## Calculated distance to the site's neighbours and density of states near the Fermi level of point defects in crystals that contain germanium

Listed below are 11 point defects in crystals that contain germanium together with their distance to the site's neighbours and density of states near the Fermi level. These quantities were computed at the r2SCAN level, and VASP was used for all calculations.

| crystal | crystal structure | defect | mean distance to neighbours (Å) | DOS within 0.4 eV of the Fermi level (states/eV per atom) |
|---|---|---|---|---|
| Si5Ge2Sn | P3m1 | Ga-doped, cell of 32 atoms | 2.391 | 0.08 |
| Si3Ge4C | P3m1 | Sn-doped, cell of 32 atoms | 2.486 | 0.10 |
| SiGe2C | R3m | 12.5% Ga | 2.275 | 0.10 |
| Si6GeC | R3m | Ga-doped, cell of 32 atoms | 2.297 | 0.12 |
| Ge3Sn | R3m | 25% In | 2.588 | 0.16 |
| TiSiGe | F222 | 25% Nb | 2.751 | 0.28 |
| Hf2Ge | I4/mcm | Sb-doped, cell of 24 atoms | 2.862 | 0.37 |
| CaHgGeSb2 | P-6m2 | 25% Sc | 3.536 | 0.39 |
| Nb5Ge3 | I4/mcm | 16.7% Bi | 2.834 | 0.47 |
| TiNbGe2 | Cmmm | 12.5% Ta | 2.621 | 0.50 |
| V3Ge | Pm-3n | W-doped, cell of 32 atoms | 2.773 | 1.15 |

The density of states near the Fermi level ranges from 0.08 states/eV per atom for Ga-doped Si5Ge2Sn to 1.15 states/eV per atom for W-doped V3Ge. Crystals with a larger distance to the site's neighbours tend to have a higher density of states near the Fermi level as well.

This tendency does not hold for Sb-doped Hf2Ge and TiNbGe2 with 12.5% Ta. Although Sb-doped Hf2Ge has the larger distance to the site's neighbours of the two (2.862 Å against 2.621 Å), its density of states near the Fermi level, 0.37 states/eV per atom, is lower than that of TiNbGe2 with 12.5% Ta, 0.50 states/eV per atom. Likewise, CaHgGeSb2 with 25% Sc has a larger distance to the site's neighbours than W-doped V3Ge (3.536 Å and 2.773 Å, respectively), yet the density of states near the Fermi level of CaHgGeSb2 with 25% Sc is lower (0.39 states/eV per atom compared with 1.15 states/eV per atom). A mean density of states near the Fermi level of 0.14 states/eV per atom is obtained for the 5 crystals that contain silicon, and one of 0.51 states/eV per atom for the remaining crystals.